Below are the work function and density of states near the Fermi level of 15 films with (110) faces that contain cobalt. These were computed, not measured. We used PBE as run in CP2K. A prior relaxation with PBEsol supplied the crystal structures.

| crystal | crystal structure | film | work function (eV) | DOS within 0.2 eV of the Fermi level (states/eV per atom) |
|---|---|---|---|---|
| Al3CoPtIr(110) | P4mm | 6.1 Å | 5.01 | 0.7 |
| Al2CoIr(110) | – | 8 Å, Al at the surface | 4.98 | 0.6 |
| Al2CoNi(110) | P4/mmm | 6.0 Å | 4.97 | 0.7 |
| AlCo(110) | CsCl type | 8.0 Å | 4.95 | 0.7 |
| CoSi2(110) | – | 9 Å, Si at the surface | 4.90 | 0.5 |
| Al2CoRu(110) | Heusler | 8.2 Å | 4.90 | 0.8 |
| CoRuSi4(110) | C2/m | 10.7 Å | 4.83 | 0.4 |
| FeCo2Si(110) | Heusler | 3.9 Å | 4.49 | 0.8 |
| AlFe3Co2(110) | P4/mmm | 3.9 Å | 4.47 | 0.7 |
| MnCoSb4(110) | P2/m | 5.7 Å | 4.29 | 0.4 |
| Al6In4Co5Cu5(110) | – | 10 Å, In at the surface | 4.27 | 0.5 |
| Al6Co5Cu5Sn4(110) | – | 10 Å, Sn at the surface | 4.17 | 0.6 |
| Ti3Co2NiSi3(110) | Amm2 | 5.2 Å | 4.14 | 0.9 |
| Hf2Al3Co5(110) | – | 10 Å, Hf at the surface | 4.07 | 0.8 |
| Hf2Fe3Co5(110) | – | 10 Å, Hf at the surface | 3.77 | 0.6 |

Knowing the work function did not help to predict the density of states near the Fermi level here. The two were not clearly related. Among the crystals that contain iron, 3 in all, the work function averaged 4.24 eV. The remaining crystals averaged 4.62 eV. The work function ranged from 3.77 eV for Hf2Fe3Co5(110) to 5.01 eV for Al3CoPtIr(110).